Calculated values: band gap, electron affinity and ionisation energy of films that contain bromine

This table gives calculated band gap, electron affinity and ionisation energy for 14 films that contain bromine. The calculations used HSE06@PBE and were run in GPAW. Before these calculations, all structures had been relaxed using PBEsol.

| crystal | crystal structure | film | band gap (eV) | electron affinity (eV) | ionisation energy (eV) |
|---|---|---|---|---|---|
| Mg3H2Br2Cl2(100) | – | 7 Å, Br at the surface | 5.364 | 2.7 | 8.087 |
| Na5Br2Cl3(100) | C2/m | 18.2 Å | 5.659 | 1.7 | 7.346 |
| Cs2SnBr6(111) | Fm-3m | 12.5 Å | 2.635 | 4.5 | 7.094 |
| CsSrBr3(100) | Pnma | 4.2 Å | 4.875 | 2.1 | 6.974 |
| SrBrF(100) | P4/nmm | 10.5 Å | 5.334 | 1.3 | 6.644 |
| CsBrF(110) | I4/mmm | 9.1 Å | 3.936 | 2.7 | 6.639 |
| Zr3Si3Br2N6F4(010) | – | 7 Å, Br at the surface | 4.291 | 2.3 | 6.628 |
| CdSbS2Br(010) | C2/m | 7.8 Å | 2.665 | 3.9 | 6.601 |
| Cs2NaBr3(11-20) | P-3m1 | 4.7 Å | 5.158 | 1.3 | 6.485 |
| Li3Ag2Br5(001) | – | 14 Å, Ag at the surface | 2.364 | 3.4 | 5.746 |
| Cs3I2Br(110) | P4/mmm | 9.4 Å | 4.488 | 1.2 | 5.689 |
| Si4Br(111) | – | 13 Å, H-capped, Br at the surface | 1.472 | 4.2 | 5.668 |
| Si3GeBr(010) | – | 13 Å, H-capped, Br at the surface | 1.067 | 4.5 | 5.579 |
| Sr2MgH5Br(10-10) | – | 9 Å, Br at the surface | 3.231 | 2.0 | 5.186 |

Of the crystals listed, Na5Br2Cl3(100) has the largest band gap, at 5.659 eV, and Si3GeBr(010) has the smallest, at 1.067 eV. As a rule, though with some exceptions, the electron affinity is smaller for crystals whose band gap is larger. The tendency does not hold for Mg3H2Br2Cl2(100) and Cs3I2Br(110): Mg3H2Br2Cl2(100) has the larger band gap of the two, 5.364 eV against 4.488 eV, but its electron affinity, 2.7 eV, is larger than that of Cs3I2Br(110), 1.2 eV.